Below are 12 point defects in crystals that contain tungsten with their change in volume per atom and maximum gap near the Fermi level. Each value was calculated in VASP 6.6.1 with PBE+D3(BJ).

```
crystal    crystal structure                                              defect  change in volume (%)  max. gap near the Fermi level (eV)
WMoSe2S2               P-6m2  12.5% As, +1.5% biaxial strain in the (0001) plane                −1.116                               0.489
W2TeSe3                 P3m1                           I-doped, cell of 36 atoms                −0.229                               0.435
WMoTe2S2               P-6m2                          Ta-doped, cell of 24 atoms                 0.215                               0.396
WMoSeS3                   Pm                           P-doped, cell of 24 atoms                −1.649                               0.462
WTeSe                 P6_3mc                           I-doped, cell of 24 atoms                −0.405                               0.545
WS2                      R3m                                               25% V                −2.405                               0.708
W3MoSe2S6                 Pm                           P-doped, cell of 24 atoms                −1.318                               0.627
WMoTeSe3                P3m1                           I-doped, cell of 36 atoms                 1.247                               0.272
WMo3S8                 P-6m2                          Nb-doped, cell of 48 atoms                 0.099                               0.404
WMo2Se3S3                 Cm                                             16.7% P                −1.862                               0.521
W4Te3Se5                P3m1                                             11.1% I                −0.136                               0.362
W3MoSe8                 Pmm2                          As-doped, cell of 24 atoms                −0.845                               0.527
```

The change in volume per atom is largest for I-doped WMoTeSe3 and smallest for WS2 with 25% V. The values are 1.247 % and −2.405 %. Sorting by maximum gap near the Fermi level roughly reverses the order by change in volume per atom. Crystals with a larger maximum gap near the Fermi level mostly have a smaller change in volume per atom.

One exception is I-doped WTeSe. It has a larger maximum gap near the Fermi level than P-doped WMoSeS3 (0.545 eV against 0.462 eV), but its change in volume per atom is larger (−0.405 % against −1.649 %). The 5 crystals that contain tellurium have a mean change in volume per atom of 0.138 %. The others have a mean of −1.299 %.